The table lists the calculated lattice parameter c and density of 7 crystals of space group P6_3/mmc that contain silver, obtained with PBEsol in ABINIT 10.8.3.

| crystal | c (Å) | density (g/cm³) |
|---|---|---|
| BaAgAs | 8.9213 | 6.583 |
| Ag | 9.3430 | 10.716 |
| AlAgO2 | 12.1844 | 6.336 |
| CoAgO2 | 12.2501 | 7.719 |
| YAgO2 | 12.2508 | 5.885 |
| GaAgO2 | 12.3456 | 7.307 |
| InAgO2 | 12.5483 | 7.209 |

No consistent connection between density and lattice parameter c appears in the table. The lattice parameter c increases steadily down the group: AlAgO2 12.1844 Å, GaAgO2 12.3456 Å, InAgO2 12.5483 Å.